A table of surface energy and mean nearest-neighbour distance for films with (101) faces

Using SevenNet 0.13.0 with SevenNet-l3i5, the surface energy and mean nearest-neighbour distance were calculated for 10 films with (101) faces, and the table below gives the values.

```
crystal       crystal structure    film  surface energy (J/m²)  mean nearest-neighbour distance (Å)
CuO(101)               P4_2/mmc  10.2 Å                  0.604                                 1.89
Sc2Co(101)               I4/mcm  10.5 Å                  0.826                                 2.54
CoNiSi4(101)             P4/mmm   9.2 Å                  1.175                                 2.30
BaFe2P2(101)             I4/mmm   3.6 Å                  1.176                                 2.34
InTe(101)                I4/mcm   5.5 Å                  0.107                                 2.95
W2B(101)                 I4/mcm   7.3 Å                  3.595                                 2.16
NaBi(101)                P4/mmm   8.5 Å                  0.266                                 3.32
RhPb2(101)               I4/mcm   4.5 Å                  0.476                                 2.77
KFe2As2(101)             I4/mmm   7.2 Å                  0.789                                 2.53
Na4SeS(101)              P4/mmm   3.8 Å                  0.213                                 2.87
```

On the whole, a higher surface energy goes with a smaller mean nearest-neighbour distance in this table. Against this trend, BaFe2P2(101) has a higher surface energy than CuO(101) (1.176 J/m² and 0.604 J/m²), but a mean nearest-neighbour distance that is larger, 2.34 Å as opposed to 1.89 Å. W2B(101) has the highest surface energy in the table, 3.595 J/m², and InTe(101) the lowest surface energy, 0.107 J/m².